Crystals that contain silicon: volume per atom and Young's modulus

Below you'll find volume per atom and Young's modulus for 15 crystals that contain silicon. These are calculated values (GFN1-xTB, run in tblite 0.8.0).

```
crystal	structure	volume per atom (Å³)	Young's modulus (GPa)
SiSn3	Fmm2	32.095	42.2
Si2GeSn3	I-4m2	27.733	58.2
Si8GeSn2Pb	Cm	25.092	73.5
Si4Ge3Sn	P-43m	23.982	89.0
Si3Sn	C2/m	23.898	94.9
Si4Ge3Sn	Fmm2	23.770	94.0
Si8GeSn6C	Amm2	23.301	48.2
Si5Sn	Imm2	23.263	101.8
TaSi5Ge6	C2	22.992	63.6
Si11Sn	Cm	22.635	109.0
Si14GeSn	Amm2	22.620	109.6
Si6Ge4SnC	Cm	21.051	96.7
Si5Ge4SnC2	Cm	18.959	116.0
Si5Ge2SnC4	P3m1	15.056	150.5
Si4PbC5	R3m	12.322	281.5
```

At the top end for volume per atom is SiSn3 with 32.095 Å³. At the bottom is Si4PbC5 with 12.322 Å³. The Young's modulus and the volume per atom tend to move in opposite directions here. Where the Young's modulus is higher, the volume per atom is usually smaller. It doesn't hold for Si3Sn and TaSi5Ge6. With 94.9 GPa against 63.6 GPa, Si3Sn has the higher Young's modulus of the two, yet its volume per atom (23.898 Å³) is larger than that of TaSi5Ge6 (22.992 Å³). A further case is Si8GeSn2Pb versus Si8GeSn6C: with 73.5 GPa against 48.2 GPa, Si8GeSn2Pb has a higher Young's modulus, but with 25.092 Å³ against 23.301 Å³, its volume per atom is larger. Averaged over the 5 crystals that contain carbon, the volume per atom is 18.138 Å³, compared with 24.808 Å³ for the others.